Consider the following 12 crystals of four elements. Their maximum atomic spin moment and density of states near the Fermi level were calculated using SIESTA at the PW91 level, and the results are given in the table. Before these calculations were made, each structure was relaxed using PBE. The mean atomic mass is simply worked out from the formula, and so stands apart from the calculated values.

```
crystal     structure  max. spin moment of an atom (μB)  mean atomic mass (u)  DOS within 0.2 eV of the Fermi level (states/eV per atom)
ZrMnInAu         P4mm                             3.246                 114.5                                                      0.734
MgZnFeNi         Pmm2                             2.637                  51.1                                                      0.555
Co3RuSi3Ge         R3                             0.307                  54.3                                                      0.570
RbScCuN2        P-4m2                             0.000                  44.4                                                      0.699
FeNiPdPt         Pmmm                             3.219                 104.0                                                      0.796
MnAlNiSn        F-43m                             3.610                  64.8                                                      0.616
HfTi2PbO6         R32                             0.699                  57.7                                                      0.427
Mn6FeIrN2       Fm-3m                             2.935                  60.6                                                      1.195
ZnFeNiAu         Pmm2                             2.851                  94.2                                                      0.872
Mn6CoIrN2       Fm-3m                             1.889                  60.9                                                      1.194
Sr2HfRuO6        I4/m                             1.331                  55.1                                                      0.278
BaCoCuAs2       I-4m2                             0.871                  81.9                                                      0.814
```

At one end of the range of maximum atomic spin moments stands MnAlNiSn, with 3.610 μB. At the other end is RbScCuN2, with 0.000 μB. The mean atomic mass and the maximum atomic spin moment broadly rise together: the crystals with a higher mean atomic mass are, for the most part, those with a larger maximum atomic spin moment.

This does not hold for every pair. Although the mean atomic mass of HfTi2PbO6 (57.7 u) is higher than that of MgZnFeNi (51.1 u), the maximum atomic spin moment of HfTi2PbO6 is smaller: 0.699 μB against 2.637 μB. Likewise, BaCoCuAs2 has a higher mean atomic mass than Mn6FeIrN2 (81.9 u and 60.6 u respectively), while its maximum atomic spin moment is smaller (0.871 μB and 2.935 μB). Of the crystals listed, 4 contain nickel. Their mean maximum atomic spin moment is 3.079 μB, against 1.410 μB for the others.